Below you find the density and effective hole mass for 8 crystals of space group P3m1. The numbers are calculated values. We used LDA in SIESTA 5.4.2.

| crystal | density (g/cm³) | hole mass (mₑ) |
|---|---|---|
| W4TeSe5S2 | 9.39 | 1.1 |
| Ga2InN3 | 6.56 | 0.3 |
| Zn3Cd3Te5Se | 5.82 | 0.2 |
| Mg2Zn3Cd3O8 | 5.67 | 0.7 |
| Cu5AuCl6 | 5.39 | 1.2 |
| Be2SbI | 4.69 | 0.4 |
| CdZnS2 | 4.68 | 0.4 |
| Al2GaP3 | 2.97 | 0.3 |

The highest density belongs to W4TeSe5S2 (9.39 g/cm³). The lowest density belongs to Al2GaP3 (2.97 g/cm³). In this table, the effective hole mass and the density show no clear relation.